**Computed volume per atom and estimated Vickers hardness of crystals of four elements**

The table below lists the volume per atom and estimated Vickers hardness of 6 crystals of four elements. All values were calculated with PET-OMAD-S in UPET.

| crystal | volume per atom (Å³) | estimated Vickers hardness (GPa) |
|---|---|---|
| AlGaIn4N6 (Cm) | 13.88 | 10 |
| Al3In3As5P (Cm) | 24.91 | 4 |
| Al3In3P2N4 (P3m1) | 16.04 | 6 |
| Al3Ga2B3N8 (Pm) | 8.84 | 21 |
| AlGa2InAs4 (Cm) | 24.07 | 5 |
| Ga3InSb3P (R3m) | 27.61 | 4 |

Broadly, the volume per atom moves against the estimated Vickers hardness: a higher estimated Vickers hardness mostly goes with a smaller volume per atom. The 3 crystals that contain nitrogen have a mean volume per atom of 12.92 Å³. For the others the mean is 25.53 Å³. Among these crystals the volume per atom is largest for Ga3InSb3P and smallest for Al3Ga2B3N8, with values of 27.61 Å³ and 8.84 Å³. These results do not tell us whether every crystal here can be made. A few of them exist only on paper.